### Calculated values of formation energy, density of states near the Fermi level and maximum atomic spin moment across crystals of three elements

Using PBEsol as implemented in SIESTA 5.4.2, we computed the formation energy, density of states near the Fermi level and maximum atomic spin moment of 14 crystals of three elements. The table below summarizes these values.

\begin{tabular}{lrrr}
\hline
crystal & formation energy (eV/atom) & DOS within 0.2 eV of the Fermi level (states/eV per atom) & max. spin moment of an atom (μB) \\
\hline
CoCuAg2 (Ama2) & 0.33 & 0.737 & 1.59 \\
Mn3Zn2Ag (Cmmm) & 0.17 & 0.870 & 3.41 \\
MnAuP (P-62m) & 0.15 & 0.837 & 3.82 \\
MnFe2Co (P4mm) & 0.03 & 0.758 & 2.58 \\
Mn2ZnNi (P4/mmm) & 0.03 & 0.673 & 3.17 \\
MnFeSn4 (I422) & -0.02 & 0.609 & 2.49 \\
Fe6CoPt (P4/mmm) & -0.04 & 0.591 & 2.75 \\
Co2NiPt3 (Cmmm) & -0.08 & 1.085 & 1.87 \\
Zn2CoAu (P4/mmm) & -0.15 & 0.492 & 0.25 \\
CoPtB (Ima2) & -0.15 & 0.858 & 0.64 \\
Cr4C3N (Pm-3m) & -0.15 & 0.815 & 1.58 \\
TiMnGa2 (Cmmm) & -0.31 & 0.642 & 2.50 \\
GaFe2P (P2\_1) & -0.37 & 0.778 & 1.08 \\
K2RhF6 (P-3m1) & -2.33 & 0.778 & 0.64 \\
\hline
\end{tabular}

- Crystals with a higher formation energy tend to have a larger maximum atomic spin moment as well.
- The trend does not hold for CoCuAg2 and Fe6CoPt. Although the formation energy of CoCuAg2, 0.33 eV/atom, is higher than that of Fe6CoPt, −0.04 eV/atom, its maximum atomic spin moment is smaller, at 1.59 μB against 2.75 μB.
- The same kind of exception also appears for Zn2CoAu and GaFe2P, where the higher formation energy belongs to Zn2CoAu (−0.15 eV/atom against −0.37 eV/atom) and yet the maximum atomic spin moment of Zn2CoAu is smaller, at 0.25 μB compared with 1.08 μB for GaFe2P.
- For the 6 crystals that contain manganese, the mean maximum atomic spin moment comes to 3.00 μB, against 1.30 μB for all others.
- The values of the maximum atomic spin moment span from 0.25 μB, found for Zn2CoAu, to 3.82 μB, found for MnAuP.